# Crystals that contain oxygen and their calculated band gaps

We take 13 crystals that contain oxygen and compare their band gaps, calculated with PBE using Quantum ESPRESSO. The atoms sit where a prior r2SCAN relaxation put them. Mean atomic mass is read off the composition, so it is not a result of the runs.

| crystal | structure | mean atomic mass (u) | band gap (eV) |
|---|---|---|---|
| Ag2O | Pn-3m | 77 | 0.00 |
| InCuO | P4_322 | 65 | 0.00 |
| ZrTi2Pb3O9 | Cmmm | 64 | 2.11 |
| HfTi2GeO8 | P2 | 40 | 2.81 |
| SnO2 | fluorite | 50 | 0.24 |
| ZrNbPb2O6 | P4mm | 69 | 0.00 |
| Zr3SiO8 | P-43m | 36 | 3.92 |
| WO3 | P4/ncc | 58 | 1.16 |
| LaAlO3 | I4/mcm | 43 | 3.57 |
| Cs2O | R-3m | 94 | 0.97 |
| Hg2O | Pn-3m | 139 | 0.00 |
| HfO2 | Pca2_1 | 70 | 4.54 |
| Si3GeO8 | P-4 | 24 | 5.32 |

Crystals with a larger band gap tend to have a lower mean atomic mass, though not in every case. Compare HfO2 and SnO2. The band gap of HfO2 is larger (4.54 eV against 0.24 eV), but its mean atomic mass is higher (70 u against 50 u). Cs2O and InCuO likewise go against the tendency. Although Cs2O has a larger band gap than InCuO (0.97 eV and 0.00 eV), the mean atomic mass of Cs2O is higher (94 u and 65 u).